The table lists change in volume per atom and distance to the site's neighbours for 10 point defects in crystals that contain aluminium, calculated with r2SCAN in VASP 6.6.1.

| crystal | crystal structure | defect | change in volume (%) | mean distance to neighbours (Å) |
|---|---|---|---|---|
| GaAlN2 | P3m1 | 16.7% Si | 0.30 | 1.86 |
| AlGa4InP6 | P3m1 | Ti-doped, cell of 36 atoms | 1.00 | 2.42 |
| Al2Cu | antifluorite | 25% Ge | 0.17 | 2.49 |
| AlIn2As3 | I-4m2 | Si-doped, cell of 30 atoms | 0.07 | 2.51 |
| AlGa3SbAs3 | Pm | Ge-doped, cell of 32 atoms | 1.03 | 2.55 |
| Al13Os4 | C2/m | 3.85% Ga | 0.05 | 2.74 |
| Al | I4/mmm | 3.12% Ru | -1.40 | 2.75 |
| ThAl2 | cubic Laves | Ge-doped, cell of 24 atoms | -0.28 | 2.89 |
| ZrAl3 | I4/mmm | 12.5% Y | 1.49 | 2.95 |
| Nb3Al | Pm-3n | 16.7% Zr | 3.30 | 3.06 |

Here change in volume per atom says little about distance to the site's neighbours. The distance to the site's neighbours is largest for Nb3Al with 16.7% Zr, at 3.06 Å, and smallest for GaAlN2 with 16.7% Si, at 1.86 Å.